This memo covers 11 point defects in crystals that contain titanium. For each one the table gives the density of states near the Fermi level, substitution energy and distance to the site's neighbours, calculated with r2SCAN in the unnamed plane-wave code.

| crystal | crystal structure | defect | DOS within 0.4 eV of the Fermi level (states/eV per atom) | substitution energy (eV) | mean distance to neighbours (Å) |
|---|---|---|---|---|---|
| Ti2N | I4_1/amd | S-doped, cell of 30 atoms | 0.486 | 2.57 | 2.248 |
| TiAl5Ru6 | Cmmm | In-doped, cell of 36 atoms | 0.726 | 1.93 | 2.666 |
| TiAu2 | I4/mmm | Ta-doped, cell of 27 atoms | 0.498 | 1.36 | 2.834 |
| Ti2Ga | P6_3/mmc | In-doped, cell of 36 atoms | 0.980 | 1.00 | 2.876 |
| TiAl | C2/m | V-doped, cell of 36 atoms | 0.625 | 0.59 | 2.811 |
| Ti5Ga4 | P6_3/mcm | In-doped, cell of 36 atoms | 0.925 | 0.54 | 2.922 |
| TiPt3 | Cu3Au type | Ir-doped, cell of 32 atoms | 0.556 | 0.04 | 2.752 |
| Ti2SiGe | C2/m | Ga-doped, cell of 28 atoms | 0.567 | 0.04 | 2.814 |
| Li4TiNb3 | R-3m | Cu-doped, −1% biaxial strain in the (111) plane, cell of 32 atoms | 0.605 | -1.13 | 2.697 |
| TiMoN2 | C2/m | V-doped, cell of 32 atoms | 0.390 | -1.24 | 2.091 |
| Hf2Ti4C3N3 | Cm | F-doped, cell of 24 atoms | 0.345 | -2.23 | 2.330 |

The data show a positive link between density of states near the Fermi level and distance to the site's neighbours, although some crystals may not follow it. I find that In-doped TiAl5Ru6 and Ta-doped TiAu2 break the tendency. In-doped TiAl5Ru6 has the higher density of states near the Fermi level (0.726 states/eV per atom to 0.498 states/eV per atom), while its distance to the site's neighbours, 2.666 Å, is smaller than that of Ta-doped TiAu2, 2.834 Å. I split the table into the 3 crystals that contain nitrogen and the remainder. The mean distance to the site's neighbours is 2.223 Å in the first group and 2.796 Å in the second. The distance to the site's neighbours ranges from 2.091 Å for V-doped TiMoN2 to 2.922 Å for In-doped Ti5Ga4.

All defects here are neutral. Their energies refer to atoms exchanged with the pure elements.